Crystals of space group P4/mmm that contain rhenium: elastic constant C33, maximum zone-centre phonon frequency without LO shift and density

The following values of elastic constant C33, maximum zone-centre phonon frequency without LO shift and density were calculated for 7 crystals of space group P4/mmm that contain rhenium with MACE-MPA-0, using MACE 0.3.16. The mean atomic mass is not a calculated result but follows from the formula.

| crystal | C33 (GPa) | mean atomic mass (u) | max. phonon at Γ, no LO shift (cm⁻¹) | density (g/cm³) |
|---|---|---|---|---|
| FeNi5PdRe | 288.31 | 80.24 | 234.48 | 10.929 |
| Mn3Zn4Re | 176.36 | 76.57 | 246.04 | 9.165 |
| Mn2ReSnC | 391.75 | 85.36 | 478.05 | 11.034 |
| FeRe2SnC | 388.05 | 111.80 | 485.92 | 14.317 |
| CsGaRe2O6 | 411.45 | 67.10 | 659.24 | 8.069 |
| Re2MoO9 | 546.29 | 51.03 | 715.95 | 6.121 |
| ReWO6 | 560.98 | 58.26 | 929.63 | 6.907 |

The maximum zone-centre phonon frequency without LO shift is mostly higher where the elastic constant C33 is higher, though not in every case. FeNi5PdRe and Mn3Zn4Re run against this tendency: FeNi5PdRe has the higher elastic constant C33 (288.31 GPa against 176.36 GPa), yet its maximum zone-centre phonon frequency without LO shift is lower (234.48 cm⁻¹ against 246.04 cm⁻¹). Of the crystals listed, ReWO6 has the highest elastic constant C33 (560.98 GPa) and Mn3Zn4Re the lowest elastic constant C33 (176.36 GPa).